Volume per atom and density for a set of crystals of space group P3m1

This table gives the volume per atom and density of 17 crystals of space group P3m1. The figures were calculated, using PBE within Quantum ESPRESSO. The mean atomic mass in the table is not a calculated result. It follows directly from the chemical formula.

```
crystal	volume per atom (Å³)	density (g/cm³)	mean atomic mass (u)
TaWN2	12.57	13.0	98
BeNiO2	8.74	4.7	25
HfNb2V3N6	9.87	8.4	50
HfVN2	10.32	10.4	64
ZrSi7C8	11.17	3.6	24
Ti2NbCN2	10.18	6.2	38
BeCdO2	11.37	5.6	38
ZrTaNb4N6	11.02	9.1	61
ZnAg2SiH8	14.81	3.0	26
LaLu2ScO6	13.21	7.9	63
LuAlO3	12.13	6.8	50
HgPbS2	31.35	6.2	118
HfTa2NbGa2Co6	13.46	11.6	94
B2SbP	14.94	4.8	44
Si7GeC8	10.69	3.5	23
ZrTa3Nb4N8	10.87	10.7	70
NaLiSO	17.11	1.9	19
```

Sorting the crystals by mean atomic mass does not bring any clear order to the volume per atom. Of the crystals listed, HgPbS2 has the largest volume per atom (31.35 Å³) and BeNiO2 the smallest (8.74 Å³).